### Computed mean nearest-neighbour distance and density of selected crystals of three elements

This table collects calculated mean nearest-neighbour distance and density for 7 crystals of three elements. The calculations were carried out in UPET with PET-MAD-S 1.6+D3(BJ).

```
crystal    structure  mean nearest-neighbour distance (Å)  density (g/cm³)
InB7N8          Imm2                               1.4988            3.021
Ba3B2N4   P2_12_12_1                               1.8069            4.742
ZnCdF4          Cmmm                               2.0497            5.311
Pd3P2S8        P-3m1                               2.1066            3.573
Co2SiGe         P2_1                               2.3000            8.255
GaAlP2         P-4m2                               2.3531            3.278
Cs2PdCl6       Fm-3m                               2.6159            3.696
```

Looking at the density, the two ends of the range are Co2SiGe at 8.255 g/cm³ and InB7N8 at 3.021 g/cm³. No clear trend links the mean nearest-neighbour distance to the density in this set of results.